## Log entry: lattice parameter a and density of crystals of space group C2/m that contain thallium

This entry collects 7 crystals of space group C2/m that contain thallium. For each one I list the lattice parameter a and density, calculated in GPAW at the PBEsol level.

| crystal | a (Å) | density (g/cm³) |
|---|---|---|
| Ga3Tl5 | 11.7306 | 10.377 |
| Tl2SnPbTe4 | 14.9006 | 8.166 |
| Tl2BiSbSe4 | 14.8892 | 7.834 |
| Tl2BiSbS4 | 14.5800 | 7.107 |
| Tl2PbSe3 | 13.4390 | 8.766 |
| NaTlSb2Se4 | 14.4491 | 6.182 |
| KTlO | 12.8158 | 6.290 |

The lattice parameter a of Tl2SnPbTe4, 14.9006 Å, is the largest lattice parameter a here, while that of Ga3Tl5, 11.7306 Å, is the smallest lattice parameter a. I find no clear relation between the lattice parameter a and the density in this table. I split the table: the 3 crystals that contain antimony average 14.6394 Å in lattice parameter a, the remaining ones 13.2215 Å. These calculations don't tell me whether all of these crystals can actually be made. Some exist only on paper.